The density, volume per atom and minimum direct gap listed here for 8 crystals of four elements are calculated values. We obtained them with r2SCAN+D3(BJ) in the unnamed plane-wave code.

```
crystal     structure  density (g/cm³)  volume per atom (Å³)  minimum direct gap (eV)
Ti2Sn2SeS7       P3m1              4.1                  21.5                     0.33
Zr2Sn2SeS7       P3m1              4.3                  23.3                     1.53
Si2GeSn3N8         Cm              6.5                  10.9                     1.67
KInP2S7            C2              2.7                  24.6                     2.53
H2C4SN         P2_1/c              1.7                  11.5                     3.10
CaCdC2O6          R-3              3.9                  11.7                     5.11
CaMgC2O6          R-3              2.9                  10.5                     6.26
SiH9C3Cl       P2_1/m              1.2                  10.8                     6.47
```

The density ranges from 1.2 g/cm³ for SiH9C3Cl to 6.5 g/cm³ for Si2GeSn3N8. The density and the minimum direct gap mostly move in opposite directions: a higher density usually comes with a smaller minimum direct gap. Si2GeSn3N8 and Ti2Sn2SeS7 go against this tendency. Si2GeSn3N8 has the higher density of the two (6.5 g/cm³ against 4.1 g/cm³), yet its minimum direct gap (1.67 eV) is larger than that of Ti2Sn2SeS7 (0.33 eV). Of the crystals in the table, 3 contain tin. Their density averages 5.0 g/cm³, while the other crystals average 2.5 g/cm³.